Calculated band gap and transverse speed of sound of crystals with the zinc-blende structure

The table lists 7 crystals with the zinc-blende structure with their band gap and transverse speed of sound. All values were calculated with rev-vdW-DF2 in CP2K 2026.2.

```
crystal  band gap (eV)  transverse speed of sound (km/s)
AlSb               1.2                               2.7
AgCl               1.1                               0.3
SiSn               0.5                               2.9
CuCl               0.3                               1.2
InAs               0.0                               2.1
GeSn               0.0                               2.3
InSb               0.0                               1.8
```

Among these crystals, the transverse speed of sound is highest for SiSn (2.9 km/s). It is lowest for AgCl (0.3 km/s). These data show no clear dependence of the transverse speed of sound on the band gap.